The table below lists the surface energy and mean nearest-neighbour distance of 14 films that contain copper, which we calculate with r2SCAN in VASP.

| crystal | crystal structure | film | surface energy (J/m²) | mean nearest-neighbour distance (Å) |
|---|---|---|---|---|
| CuAu3(111) | Cu3Au type | 4.6 Å | 0.906 | 2.7044 |
| Mg2Cu(010) | Fddd | 8.9 Å | 1.096 | 2.5922 |
| TiNbCu2(110) | P4mm | 4.4 Å | 1.980 | 2.5489 |
| Mg2Cu3Si(10-10) | P6_3/mmc | 12.9 Å | 1.358 | 2.5344 |
| Cu2Pt(100) | I4/mmm | 5.5 Å | 1.833 | 2.5079 |
| CuAg(110) | P4/nmm | 4.0 Å | 1.242 | 2.4938 |
| Al5Cu4Au(010) | Cm | 6.2 Å | 1.326 | 2.4922 |
| Al4CuRu(100) | I422 | 5.9 Å | 1.805 | 2.4907 |
| Al3Cu2Ag(110) | P2/m | 4.8 Å | 0.812 | 2.4051 |
| HfCu2P2(0001) | P-3m1 | 18.2 Å | 0.683 | 2.3413 |
| Cu2SnS3(010) | Cc | 5.8 Å | 0.497 | 2.2834 |
| CuCl(110) | zinc blende | 3.8 Å | 0.140 | 2.2210 |
| AlCuS2(110) | I-42d | 5.6 Å | 0.613 | 2.2136 |
| CuO(101) | P4_2/mmc | 7.6 Å | 0.826 | 1.8606 |

Of all crystals in the table, TiNbCu2(110) has the highest surface energy (1.980 J/m²) and CuCl(110) the lowest (0.140 J/m²). Crystals with a larger mean nearest-neighbour distance mostly have a higher surface energy as well. The tendency does not hold for CuAu3(111) and Al4CuRu(100). With 2.7044 Å against 2.4907 Å, CuAu3(111) has the larger mean nearest-neighbour distance, yet its surface energy (0.906 J/m²) is lower than that of Al4CuRu(100) (1.805 J/m²). We see the same break for Mg2Cu(010) compared with Cu2Pt(100). The mean nearest-neighbour distance of Mg2Cu(010) is larger, at 2.5922 Å against 2.5079 Å for Cu2Pt(100), while its surface energy is lower, at 1.096 J/m² against 1.833 J/m².